### Surface energy and mean nearest-neighbour distance of films with (11-20) faces that contain oxygen, computed values

All surface energy and mean nearest-neighbour distance values for the 11 films with (11-20) faces that contain oxygen below were calculated in MACE 0.3.16 at the MACE-MPA-0 level.

| crystal | crystal structure | film | surface energy (J/m²) | mean nearest-neighbour distance (Å) |
|---|---|---|---|---|
| Cs6IClO2(11-20) | P-6m2 | 16.2 Å | 0.06 | 3.0285 |
| TiSbO3(11-20) | R3m | 8.5 Å | 0.07 | 1.8986 |
| SrZrO2(11-20) | R3m | 7.3 Å | 0.46 | 2.1187 |
| KCaCO3F(11-20) | P-6m2 | 7.7 Å | 0.49 | 1.7869 |
| ZnCdO2(11-20) | R3m | 6.9 Å | 0.63 | 1.9940 |
| MgZnCdO3(11-20) | P3m1 | 10.1 Å | 0.81 | 1.9932 |
| NaNbO3(11-20) | R3c | 11.0 Å | 0.82 | 1.9929 |
| LiO(11-20) | P6_3/mmc | 4.7 Å | 0.88 | 1.7618 |
| InGaZnO4(11-20) | R3m | 8.3 Å | 1.01 | 1.9754 |
| MgZn2O3(11-20) | P3m1 | 9.8 Å | 1.07 | 1.9521 |
| La2O3(11-20) | P-3m1 | 5.9 Å | 1.08 | 2.3113 |

Across these entries, the surface energy does not follow the mean nearest-neighbour distance in any recognizable way. Of all the crystals in the table, Cs6IClO2(11-20) shows the largest mean nearest-neighbour distance (3.0285 Å) and LiO(11-20) the smallest (1.7618 Å).